## Calculated mean nearest-neighbour distance, band gap and surface energy for films with (110) faces

For 13 films with (110) faces, the table gives the mean nearest-neighbour distance, band gap and surface energy as calculated with r2SCAN in VASP 6.6.1.

```
crystal        crystal structure    film  mean nearest-neighbour distance (Å)  band gap (eV)  surface energy (J/m²)
SrCl2(110)              fluorite  12.2 Å                               2.9651          5.290                    0.3
CdSe(110)            zinc blende  11.0 Å                               2.6171          1.639                    0.4
Mg2SeS(110)               P4/mmm   5.3 Å                               2.5750          3.453                    0.4
Na3Sb(110)                 Fm-3m   8.0 Å                               3.0813          0.382                    0.5
InSb(110)            zinc blende   7.0 Å                               2.8356          0.447                    0.5
SrF2(110)               fluorite   4.1 Å                               2.3830          6.631                    0.6
AlAs(110)            zinc blende  16.1 Å                               2.4415          1.372                    0.9
LaSO(110)                   Cmce   8.0 Å                               2.1967          2.310                    1.0
TiAu4(110)                  I4/m  13.7 Å                               2.7859          0.000                    1.3
ZrTiNbN3(110)               I4mm   4.4 Å                               2.1141          0.000                    1.4
RhO2(110)                 rutile   9.5 Å                               1.9387          0.000                    1.5
BeNi(110)              CsCl type   3.7 Å                               2.2077          0.000                    2.6
NbN(110)                  I4_1md   6.1 Å                               2.1290          0.304                    3.0
```

- On the whole, the mean nearest-neighbour distance is smaller where the surface energy is higher.
- TiAu4(110) goes against this: its surface energy is higher than that of SrF2(110) (1.3 J/m² against 0.6 J/m²), yet its mean nearest-neighbour distance is larger (2.7859 Å against 2.3830 Å).
- The surface energy ranges from 0.3 J/m² for SrCl2(110) to 3.0 J/m² for NbN(110).